Computed shear modulus and elastic constant C13 for a set of crystals of space group P3m1 that contain phosphorus

Calculated values of shear modulus and elastic constant C13 are reported here for 10 crystals of space group P3m1 that contain phosphorus. They were obtained with MACE 0.3.16 at the MACE-MPA-0 level.

```json
[
  {"crystal": "In3SbAsP", "shear modulus (GPa)": 18.8, "C13 (GPa)": 31},
  {"crystal": "Al8Bi3Sb3P2", "shear modulus (GPa)": 20.5, "C13 (GPa)": 41},
  {"crystal": "In6As3P2N", "shear modulus (GPa)": 22.5, "C13 (GPa)": 37},
  {"crystal": "In3As2P", "shear modulus (GPa)": 22.9, "C13 (GPa)": 36},
  {"crystal": "In2PN", "shear modulus (GPa)": 28.8, "C13 (GPa)": 54},
  {"crystal": "BaZn2AsP", "shear modulus (GPa)": 29.0, "C13 (GPa)": 39},
  {"crystal": "EuZn2AsP", "shear modulus (GPa)": 32.4, "C13 (GPa)": 38},
  {"crystal": "Ga3AsPN", "shear modulus (GPa)": 34.2, "C13 (GPa)": 51},
  {"crystal": "InB5Sb4P2", "shear modulus (GPa)": 42.1, "C13 (GPa)": 74},
  {"crystal": "Al6AsP5", "shear modulus (GPa)": 42.7, "C13 (GPa)": 55}
]
```

In most cases, a crystal whose shear modulus is higher also has an elastic constant C13 that is higher. In3As2P and Al8Bi3Sb3P2 depart from this trend: In3As2P has the higher shear modulus (22.9 GPa against 20.5 GPa), yet its elastic constant C13 is lower (36 GPa against 41 GPa). A comparison of EuZn2AsP with In2PN gives a further counter-example. Despite its higher shear modulus (32.4 GPa, against 28.8 GPa for In2PN), EuZn2AsP shows an elastic constant C13 of 38 GPa, which is lower than the value of 54 GPa obtained for In2PN. The elastic constant C13 ranges from 31 GPa for In3SbAsP to 74 GPa for InB5Sb4P2. A mean elastic constant C13 of 41 GPa is found for the 7 crystals that contain arsenic, and a mean of 56 GPa for all others. A similar shear modulus does not imply a similar elastic constant C13: InB5Sb4P2 and Al6AsP5 have a shear modulus of 42.1 GPa and 42.7 GPa respectively, whereas their elastic constants C13 are 74 GPa and 55 GPa.